### Computed values of change in volume per atom and distance to the site's neighbours: iron-doped crystals that contain sulfur

Values of change in volume per atom and distance to the site's neighbours are given for 14 iron-doped crystals that contain sulfur. All were calculated with PET-OMat-S+D3(BJ) in UPET 0.3.1.

| crystal | crystal structure | defect | change in volume (%) | mean distance to neighbours (Å) |
|---|---|---|---|---|
| WMoSe2S2 | P3m1 | Fe-doped, cell of 24 atoms | -1.4 | 2.395 |
| Mo2SeS3 | C2/m | Fe-doped, cell of 24 atoms | -1.3 | 2.353 |
| WSeS | P-6m2 | Fe-doped, cell of 24 atoms | -1.3 | 2.331 |
| WMoSeS3 | P3m1 | Fe-doped, cell of 24 atoms | -1.2 | 2.312 |
| Mo2Se3S | P3m1 | Fe-doped, cell of 24 atoms | -1.2 | 2.441 |
| GeS2 | P4_2/nmc | Fe-doped, cell of 24 atoms | -1.0 | 2.108 |
| WMoS4 | P-6m2 | Fe-doped, +2% biaxial strain in the (0001) plane, cell of 24 atoms | -0.9 | 2.318 |
| Mo4Se3S5 | P3m1 | Fe-doped, cell of 36 atoms | -0.9 | 2.300 |
| Al2SeS | P-6m2 | Fe-doped, cell of 32 atoms | -0.7 | 2.320 |
| Mo4SeS7 | P3m1 | Fe-doped, cell of 48 atoms | -0.6 | 2.375 |
| AlGaIn2Se3S | P3m1 | Fe-doped, cell of 32 atoms | -0.6 | 2.412 |
| Ga3InSe2S2 | P3m1 | Fe-doped, cell of 32 atoms | -0.5 | 2.449 |
| SiS2 | CdI2 type | Fe-doped, cell of 27 atoms | -0.4 | 2.274 |
| Ga8Se5S3 | P3m1 | Fe-doped, cell of 48 atoms | -0.4 | 2.405 |

A relation between change in volume per atom and distance to the site's neighbours cannot be made out from these values. The 11 crystals that contain selenium have a mean distance to the site's neighbours of 2.372 Å, the remaining ones a mean of 2.233 Å. Fe-doped GeS2 has the smallest distance to the site's neighbours in the table, at 2.108 Å. The largest distance to the site's neighbours, 2.449 Å, is found for Fe-doped Ga3InSe2S2.